The following values of the distance to the site's neighbours and change in volume per atom refer to 10 point defects in crystals that contain aluminium and were obtained from PBE calculations performed with GPAW.

\begin{tabular}{lrrrr}
\hline
crystal & crystal structure & defect & mean distance to neighbours (Å) & change in volume (\%) \\
\hline
AlAgTe2 & I-42d & 25\% Hg & 2.98 & 3.438 \\
Al3Cu2 & P-3m1 & 11.1\% Sn & 2.88 & 4.981 \\
AlSb & wurtzite & 25\% Ge & 2.71 & 1.898 \\
Al4RhIr & I4/mmm & Li-doped, cell of 24 atoms & 2.62 & 0.228 \\
BaAlSiH & P3m1 & 16.7\% P, +0.5\% biaxial strain in the (0001) plane & 2.54 & -0.340 \\
AlGaInAs3 & P3m1 & 11.1\% Zn & 2.50 & -0.376 \\
AlGa2SbAs2 & P3m1 & Fe-doped, cell of 24 atoms & 2.49 & -1.541 \\
GaAlAs2 & Cm & 16.7\% Si & 2.47 & -0.473 \\
AlGaSbAs & Pmm2 & Ge-doped, −3\% biaxial strain in the (001) plane, cell of 32 atoms & 2.46 & -0.512 \\
Ti3AlC2 & P6\_3/mmc & 16.7\% Nb & 2.14 & 0.841 \\
\hline
\end{tabular}

For most pairs of crystals in the table, the one with the larger distance to the site's neighbours also has the larger change in volume per atom. An exception is AlGaInAs3 with 11.1% Zn compared with Ti3AlC2 with 16.7% Nb: its distance to the site's neighbours is larger, 2.50 Å against 2.14 Å, yet its change in volume per atom, -0.376 %, is smaller than the 0.841 % of Ti3AlC2 with 16.7% Nb.